### Calculated minimum direct gaps of crystals of space group Pm

The minimum direct gaps of 12 crystals of space group Pm were computed with rev-vdW-DF2 in Quantum ESPRESSO. The table collects the results. The mean atomic mass needs no calculation. It follows from the formula.

<table>
<tr><th>crystal</th><th>minimum direct gap (eV)</th><th>mean atomic mass (u)</th></tr>
<tr><td>Pb8Se5S3</td><td>0.33</td><td>134.29</td></tr>
<tr><td>W4Te5Se3</td><td>0.87</td><td>134.19</td></tr>
<tr><td>Sn2BiSb3Te8</td><td>0.17</td><td>130.89</td></tr>
<tr><td>WMo3Te6Se2</td><td>0.81</td><td>116.27</td></tr>
<tr><td>W4TeSe3S4</td><td>1.13</td><td>102.34</td></tr>
<tr><td>Ge2Sn2TeSe2S</td><td>0.37</td><td>87.54</td></tr>
<tr><td>WMo3Se4S4</td><td>1.08</td><td>76.32</td></tr>
<tr><td>WSiBi2O8</td><td>1.91</td><td>63.16</td></tr>
<tr><td>Mg2CdSn5O8</td><td>1.13</td><td>55.16</td></tr>
<tr><td>WSiSb2O8</td><td>2.21</td><td>48.62</td></tr>
<tr><td>WSiAs2O8</td><td>2.18</td><td>40.81</td></tr>
<tr><td>Cr3WO12</td><td>1.33</td><td>33.24</td></tr>
</table>

In general, a higher mean atomic mass goes with a smaller minimum direct gap, with some exceptions. W4Te5Se3 and Ge2Sn2TeSe2S go against this tendency. The mean atomic mass of W4Te5Se3 is higher (134.19 u against 87.54 u), yet its minimum direct gap is larger (0.87 eV against 0.37 eV). A second deviation occurs for WSiSb2O8 and Cr3WO12. Although the mean atomic mass of WSiSb2O8 is higher (48.62 u against 33.24 u), its minimum direct gap is larger (2.21 eV against 1.33 eV). The mean minimum direct gap is 2.10 eV over the 3 crystals that contain silicon and 0.80 eV over the remaining ones. The largest minimum direct gap in the table is that of WSiSb2O8, 2.21 eV. The smallest is that of Sn2BiSb3Te8, 0.17 eV. Going down the group, the minimum direct gap changes without a consistent direction: WSiAs2O8 2.18 eV, WSiSb2O8 2.21 eV, WSiBi2O8 1.91 eV.